The table lists the band gaps of 8 crystals that contain boron, calculated with WC in FLEUR. All values refer to crystal structures that had been relaxed with HSE06 in an earlier step. Unlike the other columns, the mean atomic mass is determined by the formula alone and was not calculated.

| crystal | mean atomic mass (u) | band gap (eV) |
|---|---|---|
| AlBN2 (R3m) | 16 | 3.10 |
| AlAu2BSe4 (I-4) | 93 | 0.22 |
| Ga2BAs2P (Imm2) | 55 | 0.29 |
| ScBN2 (R3m) | 21 | 2.52 |
| InBN2 (R3m) | 38 | 0.94 |
| GaBN2 (R3m) | 27 | 2.85 |
| CuBSe2 (I-42d) | 58 | 1.36 |
| AlAg2BSe4 (I-4) | 71 | 1.15 |

Mean atomic mass and band gap are negatively correlated in this set: crystals whose mean atomic mass is higher mostly have a smaller band gap. This does not apply to every pair. CuBSe2 has a higher mean atomic mass than InBN2 (58 u and 38 u) and nevertheless a larger band gap (1.36 eV and 0.94 eV). Separating the 4 crystals that contain nitrogen from the others gives mean band gaps of 2.35 eV and 0.76 eV, respectively. Calculations of this kind do not show whether all of these crystals can be made, and some of them exist only on paper.